**Estimated Vickers hardness, Poisson's ratio, transverse speed of sound and mean nearest-neighbour distance for a set of elemental crystals**

This table collects calculated estimated Vickers hardness, Poisson's ratio, transverse speed of sound and mean nearest-neighbour distance for 8 elemental crystals. The calculations were carried out in VASP with PBE.

```
crystal  structure  estimated Vickers hardness (GPa)  Poisson's ratio  transverse speed of sound (km/s)  mean nearest-neighbour distance (Å)
Sn        P6_3/mmc                                 3           0.2549                               2.0                                 2.87
Ge        P4_32_12                                 6           0.1811                               2.8                                 2.52
Si            Cmcm                                 7           0.2452                               4.7                                 2.35
Si             R-3                                 9           0.1909                               4.9                                 2.37
Si            C2/m                                 8           0.2267                               5.0                                 2.35
Si         diamond                                 9           0.2147                               5.2                                 2.37
C          diamond                                78           0.0738                              12.2                                 1.55
C         P6_3/mmc                                79           0.0703                              12.3                                 1.54
```

Of the crystals in the table, C (P6_3/mmc) has the highest estimated Vickers hardness (79 GPa) and Sn has the lowest estimated Vickers hardness (3 GPa). Broadly speaking, the transverse speed of sound and the estimated Vickers hardness rise together, though there are some exceptions. Si (C2/m) and Si (R-3) are a case where the tendency fails, since Si (C2/m) has the higher transverse speed of sound (5.0 km/s compared with 4.9 km/s) but an estimated Vickers hardness that is lower (8 GPa compared with 9 GPa). The 4 crystals that contain silicon have a mean estimated Vickers hardness of 8 GPa, whereas the others have a mean of 42 GPa.